For 14 crystals that contain caesium, the band gaps were computed with r2SCAN using Quantum ESPRESSO, and the results are collected in the following table. The geometries were taken from an earlier relaxation with PBE. Mean atomic masses were derived from the formulas and are not outputs of the calculations.

<table>
<tr><th>crystal</th><th>mean atomic mass (u)</th><th>band gap (eV)</th></tr>
<tr><td>CsAu (CsCl type)</td><td>165</td><td>1.505</td></tr>
<tr><td>CsRb (P4/mmm)</td><td>109</td><td>0.000</td></tr>
<tr><td>Cs2BrCl (P4mm)</td><td>95</td><td>5.018</td></tr>
<tr><td>CsTiCl3 (P6_3/mmc)</td><td>57</td><td>0.000</td></tr>
<tr><td>CsCaCl3 (cubic perovskite)</td><td>56</td><td>5.960</td></tr>
<tr><td>Cs2PdCl4 (P4/mmm)</td><td>73</td><td>1.921</td></tr>
<tr><td>Cs3TiF7 (P4/mbm)</td><td>53</td><td>3.666</td></tr>
<tr><td>Cs2KScV2O8 (P3m1)</td><td>41</td><td>3.539</td></tr>
<tr><td>Cs2Au2Br5Cl (Fmm2)</td><td>109</td><td>0.898</td></tr>
<tr><td>CsRbClF (P4mm)</td><td>68</td><td>5.356</td></tr>
<tr><td>CsBaBr3 (Pnma)</td><td>102</td><td>5.060</td></tr>
<tr><td>Cs5RbCl6 (P2/m)</td><td>80</td><td>5.634</td></tr>
<tr><td>CsRbCl8 (Pc)</td><td>50</td><td>2.720</td></tr>
<tr><td>CsSrBr3 (P1)</td><td>92</td><td>4.727</td></tr>
</table>

No clear relation between band gap and mean atomic mass is apparent in this table.